**Calculated maximum zone-centre phonon frequency without LO shift, elastic constant C11 and elastic constant C33 for crystals of space group I4/m**

Using Quantum ESPRESSO 7.5 with PBEsol, we calculated the maximum zone-centre phonon frequency without LO shift, elastic constant C11 and elastic constant C33 of 6 crystals of space group I4/m. The table summarises these values.

<table>
<tr><th>crystal</th><th>max. phonon at Γ, no LO shift (cm⁻¹)</th><th>C11 (GPa)</th><th>C33 (GPa)</th></tr>
<tr><td>Tl2Te5</td><td>152</td><td>39</td><td>45</td></tr>
<tr><td>In2Te5</td><td>188</td><td>43</td><td>54</td></tr>
<tr><td>B2Te5</td><td>631</td><td>61</td><td>114</td></tr>
<tr><td>Mg4Sc</td><td>259</td><td>64</td><td>75</td></tr>
<tr><td>Sr2ScVO6</td><td>798</td><td>273</td><td>308</td></tr>
<tr><td>YSc4N5</td><td>568</td><td>406</td><td>396</td></tr>
</table>

There is a general tendency for the elastic constant C11 to be higher in crystals whose elastic constant C33 is higher. An exception appears with B2Te5 and Mg4Sc. The elastic constant C11 of B2Te5 is lower (61 GPa, against 64 GPa for Mg4Sc), even though B2Te5 has the higher elastic constant C33 (114 GPa, against 75 GPa). The 3 crystals that contain tellurium have a mean elastic constant C11 of 48 GPa, while the others have a mean of 248 GPa. Among these crystals, YSc4N5 has the highest elastic constant C11, at 406 GPa, and Tl2Te5 the lowest elastic constant C11, at 39 GPa.